We calculated the density, lattice parameter b and mean nearest-neighbour distance of 6 crystals of space group P2/m with PBEsol+D3 in SIESTA and give the results in the table. The mean atomic mass is not a calculated result. It follows directly from the formula.

| crystal | density (g/cm³) | mean atomic mass (u) | b (Å) | mean nearest-neighbour distance (Å) |
|---|---|---|---|---|
| MgZnCl4 | 3.083 | 39 | 3.561 | 2.4661 |
| MgCdCl4 | 3.398 | 46 | 3.709 | 2.5368 |
| MgZnBr4 | 4.592 | 68 | 3.745 | 2.6227 |
| AsPTe3 | 6.215 | 98 | 3.989 | 2.8067 |
| MgZnI4 | 5.243 | 100 | 4.041 | 2.8486 |
| MgPb3I8 | 5.978 | 138 | 4.369 | 3.0920 |

The lattice parameter b ranges from 3.561 Å for MgZnCl4 up to 4.369 Å for MgPb3I8. There are no exceptions in this table: the order by lattice parameter b matches the order by mean nearest-neighbour distance throughout. Averaged over the 3 crystals that contain zinc, the lattice parameter b is 3.782 Å. Over the rest it is 4.022 Å.